The table below lists the minimum direct gap and volume per atom of 9 crystals with the rock-salt structure, which I calculated with vdW-DF-C09 in SIESTA. Unlike the other columns, the mean atomic mass follows directly from the formula.

```
crystal,minimum direct gap (eV),volume per atom (Å³),mean atomic mass (u)
LiCl,6.51,16.610,21
RbF,5.87,21.803,52
NaCl,5.23,22.076,29
CsCl,5.09,39.960,84
MgO,4.50,9.524,20
KH,3.36,22.024,20
AgCl,3.25,20.478,72
BaSe,2.43,35.390,108
TlCl,2.23,31.890,120
```

CsCl has the largest volume per atom in the table, 39.960 Å³, and MgO has the smallest volume per atom, 9.524 Å³. On the whole, the volume per atom is larger where the mean atomic mass is higher. I note AgCl against NaCl as an exception: the mean atomic mass is 72 u vs. 29 u, so the mean atomic mass of AgCl is higher, while its volume per atom, 20.478 Å³, is smaller than the 22.076 Å³ I get for NaCl.